Summary of bulk modulus, Poisson's ratio, minimum optical phonon frequency and shear modulus for crystals that contain bismuth

Listed below are 9 crystals that contain bismuth together with their bulk modulus, Poisson's ratio, minimum optical phonon frequency and shear modulus. These values were obtained from MACE-MPA-0 calculations in MACE 0.3.16.

| crystal | structure | bulk modulus (GPa) | Poisson's ratio | min. optical phonon at Γ (cm⁻¹) | shear modulus (GPa) |
|---|---|---|---|---|---|
| Sr2TiBiO6 | P4/mmm | 125.7 | 0.260 | -263.52 | 71.8 |
| BiAsO4 | Cmmm | 159.7 | 0.326 | 49.35 | 62.7 |
| Cd2Bi2O7 | Fd-3m | 102.8 | 0.281 | 56.22 | 52.7 |
| NiRuBi2 | P-3m1 | 96.7 | 0.334 | 90.03 | 36.1 |
| KHf2BiO6 | C2/m | 96.0 | 0.337 | -42.57 | 35.2 |
| LaLuBiAs | R3m | 60.5 | 0.263 | 91.33 | 34.1 |
| NaSn2BiO6 | C2/m | 47.9 | 0.259 | -73.93 | 27.6 |
| ScAu2BiO4 | P-3m1 | 98.9 | 0.375 | 34.69 | 26.9 |
| CuAgBi2O4 | P-6m2 | 80.5 | 0.393 | 21.22 | 18.6 |

The minimum optical phonon frequency and the Poisson's ratio of these crystals do not appear to be related in any clear way. Despite closely similar values of minimum optical phonon frequency (90.03 cm⁻¹ for NiRuBi2, 91.33 cm⁻¹ for LaLuBiAs), the Poisson's ratio is 0.334 for NiRuBi2 and 0.263 for LaLuBiAs. Of the crystals in the table, LaLuBiAs has the highest minimum optical phonon frequency, at 91.33 cm⁻¹, and Sr2TiBiO6 has the lowest, at -263.52 cm⁻¹.

In the table of phonon frequencies, negative entries denote imaginary frequencies, which indicate that the structure is not stable in this form.